### Table of density of states near the Fermi level and maximum atomic spin moment for point defects in crystals that contain aluminium

The table below lists density of states near the Fermi level and maximum atomic spin moment for 8 point defects in crystals that contain aluminium, calculated with LDA in GPAW 26.7.0. Crystal structures were relaxed beforehand with PBEsol.

```
crystal  crystal structure                      defect  DOS within 0.4 eV of the Fermi level (states/eV per atom)  max. spin moment of an atom (μB)
VAl3                I4/mmm                      20% Cr                                                      0.379                             0.628
ZnAl4Ni               I422  Mn-doped, cell of 24 atoms                                                      0.437                             0.000
MnAlIn                Fmmm                      25% Ge                                                      0.684                             1.456
Al2Co            CdI2 type                      25% Ga                                                      0.684                             0.333
Mn2AlB2               Cmmm                       25% C                                                      0.694                             0.691
Mn3AlN               Pm-3m                       25% C                                                      0.856                             0.979
AlNi3           Cu3Au type                      25% Ge                                                      1.022                             0.000
TiAlCo4              F-43m  Pb-doped, cell of 24 atoms                                                      1.351                             0.000
```

The data show no consistent pattern between maximum atomic spin moment and density of states near the Fermi level. The 3 crystals that contain manganese have a mean maximum atomic spin moment of 1.042 μB. The others average 0.192 μB.